Crystals that contain lutetium and their bulk modulus and elastic constant C11

We calculated the bulk modulus and elastic constant C11 of 6 crystals that contain lutetium with PET-MAD-S 1.6+D3(BJ), using UPET 0.3.1, and the results are listed below. Unlike the other columns, the mean atomic mass is taken from the formula and not from the calculations.

| crystal | bulk modulus (GPa) | C11 (GPa) | mean atomic mass (u) |
|---|---|---|---|
| LuYV2O8 (I-4m2) | 136.42 | 252 | 41.1 |
| Lu2ScInN4 (I-4m2) | 181.86 | 368 | 70.7 |
| LuAgPF (R3m) | 95.50 | 160 | 83.2 |
| KLuS2 (R-3m) | 51.26 | 107 | 69.5 |
| Lu2ScInN4 (R3m) | 186.54 | 378 | 70.7 |
| LuSc3N4 (P-43m) | 136.52 | 165 | 45.7 |

Lu2ScInN4 (R3m) comes out on top in elastic constant C11, at 378 GPa, while KLuS2 sits at the bottom with 107 GPa. Crystals with a higher elastic constant C11 tend to have a higher bulk modulus as well, though not in every case. Compare LuYV2O8 with LuSc3N4: LuYV2O8 has a higher elastic constant C11 (252 GPa versus 165 GPa), and still its bulk modulus of 136.42 GPa is lower than the 136.52 GPa of LuSc3N4. The mean elastic constant C11 is 304 GPa for the 3 crystals that contain scandium and 173 GPa for all others.